Fermi velocity and density of elemental crystals

Below are 14 elemental crystals. For each, Fermi velocity and density were calculated with r2SCAN, using the unnamed plane-wave code.

| crystal | mean Fermi velocity (×10⁵ m/s) | density (g/cm³) |
|---|---|---|
| Ti (Fddd) | 2.391 | 4.6 |
| Ti (I4/mmm) | 3.151 | 4.6 |
| Zr (P6/mmm) | 3.505 | 6.5 |
| V (bcc) | 4.140 | 6.4 |
| Mn (fcc) | 4.262 | 8.7 |
| Co (bcc) | 4.998 | 8.9 |
| Co (fcc) | 5.488 | 9.0 |
| Mo (fcc) | 5.560 | 10.1 |
| Rh (I4/mmm) | 5.712 | 12.2 |
| Cs (bcc) | 6.159 | 1.8 |
| Ir (I4/mmm) | 7.209 | 21.8 |
| Li (fcc) | 8.794 | 0.5 |
| K (bcc) | 9.135 | 0.8 |
| Cd (P6_3/mmc) | 11.203 | 8.6 |

Ir has the highest density in the table, 21.8 g/cm³. The lowest density belongs to Li, with 0.5 g/cm³. The Fermi velocity and the density show no clear relation in this table.